# Computed transverse speed of sound and Young's modulus for a set of crystals that contain platinum

Listed below are 9 crystals that contain platinum with their transverse speed of sound and Young's modulus, as obtained from MACE-MPA-0 calculations in MACE.

\begin{tabular}{lrrr}
\hline
crystal & structure & transverse speed of sound (km/s) & Young's modulus (GPa) \\
\hline
CoPt & R-3m & 2.6 & 278.54 \\
CoPtIr2Si4 & Pm & 2.8 & 232.82 \\
MnFeNiPt & Cmmm & 2.5 & 186.96 \\
CuPt & P4/mmm & 2.0 & 167.51 \\
NiPtSi & half-Heusler & 2.1 & 138.87 \\
Sc2PdPtSb2 & P-4m2 & 2.3 & 113.83 \\
Co2PtRuSi8 & P2/m & 2.3 & 92.32 \\
PdPt3SiGe & Pmma & 1.2 & 56.59 \\
Cs2Pd2PtSe4 & Fmmm & 1.1 & 19.20 \\
\hline
\end{tabular}

A tendency is seen for the Young's modulus to be higher where the transverse speed of sound is higher. An exception to this tendency is Co2PtRuSi8: its transverse speed of sound is higher than that of CuPt (2.3 km/s against 2.0 km/s), yet its Young's modulus is lower (92.32 GPa against 167.51 GPa).

The average Young's modulus differs between the 3 crystals that contain palladium (63.21 GPa) and the rest of the table (182.84 GPa). Among the listed crystals, the Young's modulus of CoPt is highest and that of Cs2Pd2PtSe4 is lowest, with 278.54 GPa and 19.20 GPa respectively.